Calculated mean nearest-neighbour distance, layer spacing, minimum direct gap and interlayer binding energy of sheets that contain tellurium

The table lists the mean nearest-neighbour distance, layer spacing, minimum direct gap and interlayer binding energy of 6 sheets that contain tellurium, calculated with LDA in CP2K.

| crystal | form | mean nearest-neighbour distance (Å) | layer spacing (Å) | minimum direct gap (eV) | binding energy of the two layers (J/m²) |
|---|---|---|---|---|---|
| GaInTe2 | turned 180°, Te over In | 2.659 | 8.5711 | 1.0 | 0.1572 |
| InTe | parallel, Te over In | 2.784 | 8.6826 | 1.1 | 0.1653 |
| MoTe2 | turned 180°, Te over a hollow | 2.707 | 7.1335 | 1.1 | 0.1835 |
| MoTeSe | parallel, Te over a hollow | 2.584 | 6.6164 | 0.9 | 0.2589 |
| Bi2Te3 | parallel, Te over a deeper Te | 3.077 | 10.0622 | 0.5 | 0.2995 |
| BiSbTeSe2 | parallel, Se over Te | 2.887 | 9.4510 | 0.5 | 0.3257 |

In general, a higher interlayer binding energy goes with a smaller minimum direct gap in this table, although the relation does not hold for every pair. Against this tendency, the minimum direct gap of MoTe2 (1.1 eV) is larger than that of GaInTe2 (1.0 eV), even though the interlayer binding energy of MoTe2 (0.1835 J/m²) is higher than that of GaInTe2 (0.1572 J/m²).